# Films with (100) faces: ionisation energy, electron affinity and band gap

I calculated the ionisation energy, electron affinity and band gap of 6 films with (100) faces with PBE in SIESTA, and the table below lists the results. The geometries come from an earlier relaxation with PBEsol.

```
crystal	crystal structure	film	ionisation energy (eV)	electron affinity (eV)	band gap (eV)
Al3Ga2As4P(100)	I-4m2	8.0 Å	5.11	4.03	1.077
Cs5Br4Cl(100)	I4/m	5.6 Å	5.13	0.33	4.795
MgZnHgTe3(100)	Imm2	4.5 Å	5.20	3.00	2.199
ZnSiN2(100)	Pna2_1	5.2 Å	5.50	3.07	2.434
ZrO2(100)	Pca2_1	7.9 Å	7.14	3.57	3.571
WO3(100)	P4/ncc	10.5 Å	8.41	7.01	1.403
```

The band gap ranges from 1.077 eV for Al3Ga2As4P(100) to 4.795 eV for Cs5Br4Cl(100). As a rule, a larger electron affinity goes with a smaller band gap in this table. Compare ZrO2(100) with MgZnHgTe3(100): the first has the larger electron affinity (3.57 eV against 3.00 eV) and still the larger band gap (3.571 eV against 2.199 eV).